Overview of density of states near the Fermi level and change in volume per atom in point defects in crystals that contain nickel

For this table we calculated the density of states near the Fermi level and change in volume per atom of 10 point defects in crystals that contain nickel, using PBEsol as implemented in VASP 6.6.1.

| crystal | crystal structure | defect | DOS within 0.4 eV of the Fermi level (states/eV per atom) | change in volume (%) |
|---|---|---|---|---|
| YNi4B | P6/mmm | 16.7% C | 0.6 | −0.3 |
| YNi2B2C | I4/mmm | 25% Au | 0.5 | 6.7 |
| LuZnInNi | F-43m | Cu-doped, cell of 32 atoms | 0.5 | −0.4 |
| Ni | fcc | 6.25% W | 1.6 | 2.7 |
| NiBi | NiAs type | 6.25% Sb | 0.6 | −0.7 |
| Al3NiPtRh | P4mm | Cd-doped, cell of 24 atoms | 0.4 | 2.0 |
| NiPdSi2 | Pmc2_1 | 25% Li | 0.3 | −0.6 |
| Ni3S4 | Fd-3m | Cr-doped, cell of 28 atoms | 0.6 | 0.3 |
| Ni3PtSi4 | Pm | 8.33% Au | 0.3 | 2.2 |
| HfNi2 | cubic Laves | Zr-doped, cell of 24 atoms | 0.8 | 0.3 |

In this table, density of states near the Fermi level and change in volume per atom do not appear to be related in any clear way.